### Band gap, formation energy and effective hole mass across crystals that contain sulfur

For 10 crystals that contain sulfur, we calculated the band gap, formation energy and effective hole mass. The calculations used HSE06 and were carried out in VASP.

```
crystal        structure  band gap (eV)  formation energy (eV/atom)  hole mass (mₑ)
MgZn2CdS4          I-42m            3.2                     -1.0304             0.5
Mg2AlAgS4          I-42m            3.6                     -1.2283             1.6
GaCd2CuS4          I-42m            1.9                     -0.7099             0.8
InTlAg2S4            I-4            1.0                     -0.3757             0.3
Ba3Se2S             Immm            2.9                     -2.2948             0.5
GeS2            P4_12_12            3.0                     -0.3054             0.9
ScRhS       half-Heusler            0.4                     -1.2422             0.2
ZnBeS2            Pmc2_1            4.4                     -1.0303             0.6
InAgS2             I-42d            1.5                     -0.5480             0.4
ZnBeGaCuS4           I-4            3.3                     -0.8782             0.5
```

As a rule, the band gap is larger where the effective hole mass is larger. Compare GaCd2CuS4 with MgZn2CdS4. The effective hole mass is 0.8 mₑ for GaCd2CuS4 and 0.5 mₑ for MgZn2CdS4. The band gap is 1.9 eV for GaCd2CuS4 and 3.2 eV for MgZn2CdS4. So GaCd2CuS4 has the larger effective hole mass but the smaller band gap. The tendency also breaks down for GeS2 and ZnBeS2. With 0.9 mₑ, GeS2 has a larger effective hole mass than ZnBeS2, which has 0.6 mₑ. Even so, the band gap of GeS2 is smaller, at 3.0 eV versus 4.4 eV. Mg2AlAgS4 has the largest effective hole mass in the table. The smallest belongs to ScRhS.

Whether all of these crystals can be made is a question these calculations leave open. Some exist only on paper.